## Electron affinity, ionisation energy and minimum direct gap computed for films that contain gallium

This table holds electron affinity, ionisation energy and minimum direct gap for 7 films that contain gallium, each obtained from HSE06@PBE calculations run in GPAW. The crystal structures had been relaxed with r2SCAN before these calculations.

```
crystal          crystal structure    film  electron affinity (eV)  ionisation energy (eV)  minimum direct gap (eV)
AlGaS3(001)                   C2/m  20.3 Å                   4.584                    7.23                    2.704
Ga5P4N(100)                   Imm2   5.6 Å                   4.519                    5.91                    1.520
Ga2O3(100)                    C2/m  11.9 Å                   4.391                    8.33                    3.943
AlGa2Sb2As(100)               Imm2   4.3 Å                   3.819                    5.24                    1.416
Ga6As5P(010)                    Cm  17.9 Å                   3.774                    5.29                    1.715
GaAlN2(100)                 Pca2_1   8.2 Å                   3.156                    6.50                    3.443
YGaIn2N4(010)                   Cm   3.6 Å                   2.485                    4.98                    2.499
```

- The minimum direct gap and the ionisation energy tend to increase together across the table.
- Compare YGaIn2N4(010) with Ga5P4N(100): minimum direct gap 2.499 eV and 1.520 eV, ionisation energy 4.98 eV and 5.91 eV. Here the larger minimum direct gap comes with the lower ionisation energy.
- The minimum direct gap is largest for Ga2O3(100) at 3.943 eV and smallest for AlGa2Sb2As(100) at 1.416 eV.